## Listing of bulk modulus, formation energy, mean nearest-neighbour distance and Poisson's ratio for crystals that contain palladium

Runs with SevenNet-l3i5 in SevenNet give the bulk modulus, formation energy, mean nearest-neighbour distance and Poisson's ratio of 15 crystals that contain palladium shown below.

```
crystal	bulk modulus (GPa)	formation energy (eV/atom)	mean nearest-neighbour distance (Å)	Poisson's ratio
NiPd (Fd-3m)	160.46	0.0709	2.668	0.3309
Ni3Pd (Cu3Au type)	185.03	0.0226	2.580	0.3482
CoNiCuPd (Pmm2)	180.86	-0.0018	2.487	0.3513
Co2Ni2Cu3Pd (Pmm2)	196.74	0.0153	2.487	0.3523
Co3Ni2Pd5 (P3m1)	188.66	0.0726	2.566	0.3537
MnCoCu3Pd3 (Pmm2)	139.25	-0.0501	2.600	0.3572
VCo2PdSi2 (P2_1/m)	190.01	-0.5660	2.342	0.3582
FePdSn2 (P6/mmm)	99.35	-0.2243	2.730	0.3743
Ni3PdSi4 (Pm)	162.79	-0.5054	2.313	0.3777
TaPd3Rh5 (Imm2)	225.23	-0.2447	2.704	0.3824
CoPd2PtSi4 (Pm)	166.12	-0.5617	2.371	0.3848
Cd7Pd3 (Im-3m)	64.52	-0.2259	2.805	0.4246
CuPd2Ge (Heusler)	145.09	-0.3484	2.652	0.4506
Pd6Si5Ge (P4mm)	131.87	-0.4348	2.488	0.4507
La3Pd2 (R-3)	44.03	-0.6742	3.008	0.4598
```

The Poisson's ratio is highest for La3Pd2, at 0.4598, and lowest for NiPd, at 0.3309. Crystals with a higher Poisson's ratio tend to have a lower formation energy. Exceptions exist, among them Cd7Pd3 and VCo2PdSi2. The Poisson's ratio of Cd7Pd3 is higher (0.4246 versus 0.3582), while its formation energy is higher (-0.2259 eV/atom versus -0.5660 eV/atom). The formation energy of TaPd3Rh5, -0.2447 eV/atom, differs clearly from that of CoPd2PtSi4, -0.5617 eV/atom, although their Poisson's ratios are close (0.3824 and 0.3848).